This section reports effective electron mass, effective hole mass and density of 10 crystals that contain nitrogen, computed with PBEsol in VASP 6.6.1.

| crystal | structure | electron mass (mₑ) | hole mass (mₑ) | density (g/cm³) |
|---|---|---|---|---|
| Ga6As3PN2 | P1 | 0.087 | 0.4 | 5.49 |
| ScGaIn4N6 | P3 | 0.150 | 0.5 | 6.27 |
| Ga6InN7 | R3m | 0.126 | 0.5 | 6.28 |
| Y4Sc2GaInN8 | Cm | 0.306 | 0.6 | 6.01 |
| YSc3Al2N6 | Cm | 0.658 | 0.6 | 3.86 |
| CaGeN2 | R-3m | 0.288 | 0.8 | 3.38 |
| Al5BN6 | P3m1 | 0.354 | 0.8 | 3.26 |
| Al3BN4 | C2/m | 0.952 | 0.9 | 3.27 |
| Nb3Al3N8 | Pm | 1.062 | 1.3 | 4.23 |
| Si5GeN8 | Cc | 0.499 | 1.4 | 3.57 |

Of the crystals listed, Ga6InN7 has the highest density, at 6.28 g/cm³, and Al5BN6 the lowest, at 3.26 g/cm³. There is a tendency for the effective hole mass to be smaller in crystals whose density is higher, with some exceptions. The tendency does not hold for Si5GeN8 compared with Al5BN6. With a higher density (3.57 g/cm³, against 3.26 g/cm³ for Al5BN6), Si5GeN8 has a larger effective hole mass, 1.4 mₑ against 0.8 mₑ. The 4 crystals that contain gallium have a mean density of 6.01 g/cm³. For the others the mean is 3.59 g/cm³.